The table lists the density, linear thermal expansion coefficient at 300 K, lattice parameter a and entropy at 298 K of 14 crystals with the Heusler structure. All values were calculated with PBEsol in VASP.

```
crystal  density (g/cm³)  linear thermal expansion at 300 K (×10⁻⁶/K)  a (Å)  entropy at 298 K (J/(K·mol of atoms))
Al2CoCu            6.083                                         12.8   5.78                                     27
TiAlNi2            6.455                                         10.9   5.83                                     29
Al2NiMo            6.483                                         10.9   5.98                                     28
LiAl2Ir            7.805                                         10.2   5.99                                     25
MgInNi2            7.509                                         14.6   6.10                                     33
TiAlPd2            8.101                                         12.1   6.18                                     37
ScAlPd2            7.542                                         13.1   6.31                                     35
LiIn2Pd            8.248                                         19.4   6.51                                     38
YCu2Sn             7.959                                         17.0   6.54                                     41
LiAg2Sn            8.077                                         23.2   6.55                                     42
YInPd2             9.234                                         15.3   6.69                                     44
YPd2Sn             9.314                                         18.6   6.69                                     46
YAlAg2             7.205                                         16.4   6.74                                     42
YInAg2             8.564                                         16.2   6.88                                     45
```

- As a rule, a higher entropy at 298 K goes with a higher density in this table.
- Compare YAlAg2 with TiAlPd2. YAlAg2 has an entropy at 298 K of 42 J/(K·mol of atoms), TiAlPd2 one of 37 J/(K·mol of atoms). Still, YAlAg2 has a lower density, with 7.205 g/cm³ against 8.101 g/cm³.
- Compare TiAlNi2 with LiAl2Ir. The entropy at 298 K is 29 J/(K·mol of atoms) for TiAlNi2 and 25 J/(K·mol of atoms) for LiAl2Ir. TiAlNi2 thus has the higher entropy at 298 K. Its density is nevertheless lower, with 6.455 g/cm³ versus 7.805 g/cm³. This is another exception.
- Split the table into two groups. The 7 crystals that contain aluminium have a mean density of 7.096 g/cm³. The rest have a mean of 8.415 g/cm³.
- The density ranges from 6.083 g/cm³ for Al2CoCu to 9.314 g/cm³ for YPd2Sn.